## Bulk modulus, minimum direct gap, effective hole mass and volume per atom of crystals that contain gallium

This table gives calculated bulk modulus, minimum direct gap, effective hole mass and volume per atom of 15 crystals that contain gallium. The calculations were done with r2SCAN in VASP.

| crystal | structure | bulk modulus (GPa) | minimum direct gap (eV) | hole mass (mₑ) | volume per atom (Å³) |
|---|---|---|---|---|---|
| Al2GaInSb4 | P-4m2 | 52 | 0.840 | 0.13 | 30.706 |
| AlGa3Sb4 | Cm | 54 | 0.441 | 0.10 | 29.045 |
| Al4GaSb2As3 | I-4m2 | 67 | 1.048 | 0.23 | 25.279 |
| Ga2CdGeAs4 | I-42m | 67 | 0.419 | 0.08 | 24.009 |
| Ga4SbAs2P | P-42m | 70 | 0.527 | 0.12 | 23.534 |
| GaInP2 | R3m | 76 | 1.078 | 0.20 | 22.957 |
| GaAlAs2 | Pmn2_1 | 75 | 1.719 | 0.20 | 22.830 |
| AlGa2As3 | I-4m2 | 74 | 1.361 | 0.17 | 22.830 |
| SrTiGaIr | F-43m | 115 | 1.065 | 0.48 | 18.058 |
| Ga4SeC2S | I-4 | 109 | 1.779 | 0.30 | 16.427 |
| GaBP2 | R3m | 113 | 1.534 | 0.26 | 15.816 |
| GaN | wurtzite | 197 | 2.303 | 0.43 | 11.438 |
| Sc2GaN3 | I4/mmm | 210 | 0.906 | 0.37 | 10.898 |
| GaB2PN2 | I-4m2 | 216 | 1.197 | 0.34 | 9.643 |
| GaBN2 | P-4m2 | 268 | 3.942 | 0.53 | 8.426 |

- In general, the volume per atom decreases as the bulk modulus increases, though not in every case.
- The trend does not always hold. GaInP2 has a higher bulk modulus than AlGa2As3 (76 GPa against 74 GPa), yet its volume per atom is larger: 22.957 Å³ compared with 22.830 Å³.
- GaBN2 and Al2GaInSb4 mark the two ends of the range in bulk modulus, with 268 GPa and 52 GPa.